Calculated band gap and mean nearest-neighbour distance for crystals that contain selenium

Values of band gap and mean nearest-neighbour distance for 14 crystals that contain selenium follow. They were calculated with r2SCAN in VASP. The formula alone gives the mean atomic mass. It is not a calculated result.

\begin{tabular}{lrrr}
\hline
crystal & mean atomic mass (u) & band gap (eV) & mean nearest-neighbour distance (Å) \\
\hline
Pb5SeS4 (I4/mmm) & 124.3 & 0.623 & 2.9695 \\
CaSe4S (Cmcm) & 64.7 & 0.000 & 2.3534 \\
Mg2SeS (F-43m) & 39.9 & 3.479 & 2.4861 \\
HgSnTeSe (Pm) & 131.5 & 0.000 & 2.8663 \\
Ge2SeS (P4/mmm) & 64.1 & 0.000 & 2.7560 \\
Pb2TeSe (R3m) & 155.2 & 0.905 & 2.9414 \\
Ag2Se (P2\_1/c) & 98.2 & 0.000 & 2.6633 \\
SnPb2TeSe2 (I4/mmm) & 136.4 & 0.000 & 3.0780 \\
Cd3Te2Se (P3m1) & 111.9 & 0.714 & 2.7477 \\
Cs2Pd3Se4 (Fmmm) & 100.1 & 1.229 & 2.7609 \\
ZnCdTeSe (Pmm2) & 96.1 & 1.012 & 2.5819 \\
HfTiSe4 (P-4m2) & 90.4 & 0.251 & 2.6029 \\
Ta3NbSe10 (Pmm2) & 101.8 & 0.000 & 2.4660 \\
LaAgSeO (P3m1) & 85.4 & 0.285 & 2.4662 \\
\hline
\end{tabular}

Of all entries, SnPb2TeSe2 has the largest mean nearest-neighbour distance and CaSe4S the smallest mean nearest-neighbour distance, at 3.0780 Å and 2.3534 Å. On the whole, the mean atomic mass is higher where the mean nearest-neighbour distance is larger. The trend does not hold for Ge2SeS and Ta3NbSe10. Ge2SeS has the larger mean nearest-neighbour distance, 2.7560 Å against 2.4660 Å, but its mean atomic mass is lower, 64.1 u against 101.8 u. With mean nearest-neighbour distance values of 2.4861 Å and 2.4660 Å, Mg2SeS and Ta3NbSe10 are close, yet their mean atomic mass differs clearly: 39.9 u against 101.8 u.